Crystals that contain sulfur: maximum zone-centre phonon frequency without LO shift and minimum optical phonon frequency

This table holds calculated values of the maximum zone-centre phonon frequency without LO shift and minimum optical phonon frequency for 9 crystals that contain sulfur. All calculations used PBEsol and were run in Quantum ESPRESSO 7.5.

```
crystal  structure  max. phonon at Γ, no LO shift (cm⁻¹)  min. optical phonon at Γ (cm⁻¹)
ZnSiCS         R3m                                   677                            120.0
LiAlS2        P3m1                                   562                             80.4
OsS2          Pnnm                                   516                            129.4
Al2S3         R-3c                                   410                            166.1
Hg4TeS3      P-4m2                                   251                             11.3
CsLaS2        R-3m                                   239                             55.3
Hg3Se2S      I-4m2                                   227                             19.3
Hg2S         Pn-3m                                   174                           −248.9
Ge2SeS      P4/mmm                                   129                           −113.2
```

Al2S3 has the highest minimum optical phonon frequency in the table, 166.1 cm⁻¹, and Hg2S the lowest, −248.9 cm⁻¹. The maximum zone-centre phonon frequency without LO shift and the minimum optical phonon frequency broadly follow each other in this table: where one is higher, the other is mostly higher. Against the tendency, the minimum optical phonon frequency of ZnSiCS is lower than that of Al2S3 (120.0 cm⁻¹ against 166.1 cm⁻¹), even though ZnSiCS has the higher maximum zone-centre phonon frequency without LO shift (677 cm⁻¹ against 410 cm⁻¹). The mean minimum optical phonon frequency is −72.8 cm⁻¹ among the 3 crystals that contain mercury and 73.0 cm⁻¹ among all others.

When checking the phonon table, keep in mind that imaginary frequencies are printed with a minus sign. Finding one shows that the structure is not stable in this form.